Calculated median optical transition energy, onset of strong absorption and refractive index at 193 nm for crystals that contain oxygen

Here are 9 crystals that contain oxygen. For each one the table gives the median optical transition energy, onset of strong absorption and refractive index at 193 nm. These are calculated values, from r2SCAN (shifted to the G0W0@r2SCAN gap) runs in VASP.

| crystal | median optical transition energy (eV) | onset of absorption above 10 per μm (eV) | refractive index at 193 nm |
|---|---|---|---|
| SrCaZr2O6 (P4/mmm) | 10.17 | 6.166 | 2.701 |
| PbZrO3 (cubic perovskite) | 6.62 | 3.788 | 2.581 |
| LaScAl2O6 (P-3m1) | 11.33 | 5.856 | 2.482 |
| ZrTiPb2O6 (P4/mmm) | 7.17 | 4.216 | 2.405 |
| Mn3MoO6 (R-3) | 1.50 | 0.896 | 2.171 |
| Ba2ZrTiO6 (P4/mmm) | 9.44 | 4.535 | 2.081 |
| Ba2HfTiO6 (P4/mmm) | 9.66 | 4.585 | 2.002 |
| Li8GeSnO8 (Amm2) | 12.69 | 6.363 | 1.995 |
| Sr2ZrTiO6 (P4/mmm) | 9.37 | 4.856 | 1.944 |

- Crystals with a higher median optical transition energy tend to have a higher onset of strong absorption as well. The rule is not strict.
- LaScAl2O6 and SrCaZr2O6 break the pattern. With 11.33 eV against 10.17 eV, LaScAl2O6 has the higher median optical transition energy. Its onset of strong absorption of 5.856 eV is lower than the 6.166 eV of SrCaZr2O6.
- Of all the crystals here, Li8GeSnO8 has the highest onset of strong absorption: 6.363 eV. At the other end sits Mn3MoO6, with 0.896 eV.